Band gap, mean nearest-neighbour distance and density of crystals of space group Fd-3m from calculation

Using VASP with r2SCAN, the band gap, mean nearest-neighbour distance and density were calculated for 11 crystals of space group Fd-3m, and the table below presents them side by side.

| crystal | band gap (eV) | mean nearest-neighbour distance (Å) | density (g/cm³) |
|---|---|---|---|
| Ir | 0.00 | 2.6831 | 20.730 |
| Sc2Hf2O7 | 2.87 | 2.0849 | 7.074 |
| AuO2 | 0.00 | 2.1009 | 7.799 |
| Si3Sb4 | 0.00 | 2.6550 | 5.162 |
| Ge3N4 | 2.64 | 1.9305 | 6.478 |
| ZrHfH4 | 0.00 | 2.0401 | 8.512 |
| Sc2Sn2O7 | 3.57 | 2.0779 | 5.614 |
| Sn3N4 | 0.93 | 2.1229 | 7.396 |
| Si3N4 | 4.03 | 1.8028 | 4.032 |
| GaInAs2 | 0.00 | 2.7178 | 6.632 |
| MgAl | 0.00 | 2.8985 | 2.272 |

Crystals with a larger mean nearest-neighbour distance tend to have a smaller band gap, although this is a tendency rather than a strict rule. Sn3N4 and ZrHfH4 run against this tendency. Sn3N4 has the larger mean nearest-neighbour distance (2.1229 Å against 2.0401 Å), while its band gap of 0.93 eV is larger than the 0.00 eV of ZrHfH4. The two ends of the table in mean nearest-neighbour distance are MgAl, with 2.8985 Å, and Si3N4, with 1.8028 Å, the former having the largest mean nearest-neighbour distance and the latter the smallest mean nearest-neighbour distance.